Here are the density of states near the Fermi level and maximum atomic spin moment of 9 crystals that contain boron, as obtained from LDA calculations with CP2K. All geometries come from an earlier relaxation with PBEsol. The mean atomic mass column needs no calculation, since it is fixed by the formula.

<table>
<tr><th>crystal</th><th>structure</th><th>mean atomic mass (u)</th><th>DOS within 0.2 eV of the Fermi level (states/eV per atom)</th><th>max. spin moment of an atom (μB)</th></tr>
<tr><td>Fe3NiB2</td><td>Fmm2</td><td>41</td><td>0.613</td><td>2.15</td></tr>
<tr><td>FeNi3B2</td><td>Fmm2</td><td>42</td><td>0.780</td><td>1.93</td></tr>
<tr><td>Fe2B</td><td>I4/mcm</td><td>41</td><td>0.744</td><td>1.88</td></tr>
<tr><td>MnB</td><td>Cmcm</td><td>33</td><td>0.492</td><td>1.87</td></tr>
<tr><td>FeNiB</td><td>Fmmm</td><td>42</td><td>0.778</td><td>1.83</td></tr>
<tr><td>AlFe3B</td><td>Pm-3m</td><td>41</td><td>0.734</td><td>1.51</td></tr>
<tr><td>FeB</td><td>I4_1/amd</td><td>33</td><td>0.687</td><td>1.44</td></tr>
<tr><td>Fe2MoB4</td><td>Immm</td><td>36</td><td>0.543</td><td>0.78</td></tr>
<tr><td>CoNiB</td><td>Fmmm</td><td>43</td><td>0.821</td><td>0.72</td></tr>
</table>

For this set, knowing the maximum atomic spin moment tells you little about the density of states near the Fermi level. Compare Fe2B and MnB: almost equal in maximum atomic spin moment (1.88 μB vs. 1.87 μB), yet the density of states near the Fermi level differs clearly (0.744 states/eV per atom vs. 0.492 states/eV per atom).